**Calculated defect formation energy, maximum shift of a host atom, outward shift of the neighbours and density of states near the Fermi level of germanium vacancies**

The defect formation energy, maximum shift of a host atom, outward shift of the neighbours and density of states near the Fermi level of 7 germanium vacancies were calculated with LDA in the unnamed plane-wave code, and the results are collected in the following table.

| crystal | crystal structure | defect | defect formation energy (eV) | max. shift of a host atom (Å) | mean outward shift of neighbours (Å) | DOS within 0.4 eV of the Fermi level (states/eV per atom) |
|---|---|---|---|---|---|---|
| Si4GeSn3 | P-43m | Ge vacancy, cell of 31 atoms | 1.966 | 2.3 | -0.650 | 0.223 |
| GeSn3 | P2/m | Ge vacancy, cell of 31 atoms | 0.973 | 2.1 | -0.521 | 0.242 |
| PdPtSiGe | Pm | Ge vacancy (next to 2 Pd, 4 Pt and 2 Si), cell of 31 atoms | 1.208 | 0.1 | -0.033 | 0.257 |
| Ta4GeC3 | P-43m | Ge vacancy, cell of 63 atoms | 1.834 | 0.2 | -0.152 | 0.451 |
| TiGe2 | Fddd | Ge vacancy, cell of 35 atoms | 1.175 | 0.2 | -0.056 | 0.463 |
| Sc4Co7Ge6 | Im-3m | Ge vacancy, cell of 33 atoms | 3.600 | 0.2 | 0.021 | 0.732 |
| LaCo2Ge | R-3m | Ge vacancy, cell of 31 atoms | 3.299 | 0.2 | -0.155 | 1.018 |

Of all the crystals in the table, the Ge vacancy in Sc4Co7Ge6 has the largest outward shift of the neighbours, 0.021 Å, and the Ge vacancy in Si4GeSn3 the smallest, -0.650 Å. The maximum shift of a host atom and the outward shift of the neighbours tend to move in opposite directions: where the maximum shift of a host atom is larger, the outward shift of the neighbours is usually smaller. One exception is the Ge vacancy in Sc4Co7Ge6 compared with the Ge vacancy in PdPtSiGe. Its maximum shift of a host atom of 0.2 Å exceeds the 0.1 Å of the Ge vacancy in PdPtSiGe, while its outward shift of the neighbours of 0.021 Å is larger than the -0.033 Å of the Ge vacancy in PdPtSiGe. We treat the defects as neutral and take their energies for atoms exchanged with the pure elements.